This table covers 9 crystals that contain silicon. Its columns show the formation energy and minimum direct gap. Each value is the result of a calculation with vdW-DF-C09, done in SIESTA 5.4.2.

| crystal | structure | formation energy (eV/atom) | minimum direct gap (eV) |
|---|---|---|---|
| Si3Ge5 | R3m | 0.0179 | 0.438 |
| TiSiPb2O6 | P4/mmm | -2.3744 | 1.065 |
| MgSiN2 | P3m1 | -1.1300 | 1.397 |
| MgSiN2 | R3m | -1.1289 | 1.411 |
| BaNa2SiSe4 | I-42m | -1.2642 | 2.445 |
| Si3N4 | Fd-3m | -1.3904 | 3.258 |
| Si3N4 | P6_3/m | -1.4070 | 4.282 |
| SiO2 | rutile | -2.8475 | 5.037 |
| CaSiF6 | Fm-3m | -3.6895 | 7.351 |

Sort the crystals by minimum direct gap, and the formation energy mostly falls as you go. Not every crystal fits. BaNa2SiSe4 has a larger minimum direct gap than TiSiPb2O6, 2.445 eV against 1.065 eV. Yet its formation energy is higher, -1.2642 eV/atom against -2.3744 eV/atom. The minimum direct gap ranges from 0.438 eV for Si3Ge5 up to 7.351 eV for CaSiF6.